Crystals that contain aluminium, calculated band gap and mean nearest-neighbour distance

Below are band gap and mean nearest-neighbour distance of 10 crystals that contain aluminium, all computed with MS2 in VASP.

| crystal | structure | band gap (eV) | mean nearest-neighbour distance (Å) |
|---|---|---|---|
| TiAl2CoNi2 | Amm2 | 0.0 | 2.4167 |
| NbAl3 | I4/mmm | 0.0 | 2.7092 |
| MgAl | Imma | 0.0 | 2.9501 |
| AlNi | CsCl type | 0.0 | 2.4756 |
| La3AlB | Pm-3m | 0.0 | 2.8532 |
| Ti3AlB | Pm-3m | 0.0 | 2.3035 |
| Al5NiCuPt2 | P3m1 | 0.0 | 2.4559 |
| Sc8AlInN10 | P-1 | 0.8 | 2.1993 |
| NbAlO4 | P-4m2 | 2.3 | 1.9143 |
| YAl2N3 | P3m1 | 2.4 | 1.9422 |

Of all entries, MgAl has the largest mean nearest-neighbour distance (2.9501 Å) and NbAlO4 the smallest (1.9143 Å). By and large, the crystals with the larger band gap are those with the smaller mean nearest-neighbour distance. Against this tendency, the band gap of YAl2N3 exceeds that of NbAlO4 (2.4 eV against 2.3 eV), while its mean nearest-neighbour distance is larger: 1.9422 Å against 1.9143 Å.